### Calculated Debye temperature and longitudinal speed of sound for crystals that contain titanium

The following table gives calculated values of Debye temperature and longitudinal speed of sound for 19 crystals that contain titanium. All calculations used PET-OMat-S and were run in UPET.

| crystal | elastic Debye temperature (K) | longitudinal speed of sound (km/s) |
|---|---|---|
| TiMo2SnS8 (C2/m) | 298.58 | 4.241 |
| TiVW2 (P2/m) | 276.25 | 4.712 |
| TiCuRuW (P4mm) | 363.31 | 5.165 |
| Ti2PdIrSi4 (Pm) | 321.17 | 5.278 |
| TiTaPb2O6 (P4/mmm) | 402.51 | 5.419 |
| Ti2CuMo (Heusler) | 376.90 | 5.563 |
| TiNbGe4 (F222) | 439.89 | 5.691 |
| TiMo3 (Fm-3m) | 340.72 | 5.722 |
| Ti4CoNiCu2 (P4mm) | 422.70 | 5.772 |
| NaTiNCl (R3m) | 452.67 | 6.008 |
| Ti3NbMn4 (C2/m) | 425.08 | 6.088 |
| Ti5Co (R-3m) | 433.94 | 6.144 |
| HfTi2AlN (Cmcm) | 493.38 | 6.175 |
| TiAlNi2 (Heusler) | 446.58 | 6.256 |
| Hf3Ti4N7 (Immm) | 593.04 | 6.934 |
| TiMoSi3Ge (Amm2) | 583.92 | 7.180 |
| Ti2CrWC4 (R-3m) | 685.04 | 7.636 |
| ZrTiNb2Si8 (C222) | 634.02 | 7.756 |
| Zr2Ti2VN5 (Immm) | 687.04 | 8.155 |

A higher Debye temperature mostly goes with a higher longitudinal speed of sound in this table. An exception: TiTaPb2O6 has a higher Debye temperature than TiMo3 (402.51 K and 340.72 K), but the longitudinal speed of sound of TiTaPb2O6, 5.419 km/s, is lower than that of TiMo3, 5.722 km/s. Of the crystals in the table, 4 contain nitrogen. Their mean longitudinal speed of sound is 6.818 km/s, against 5.908 km/s for the others.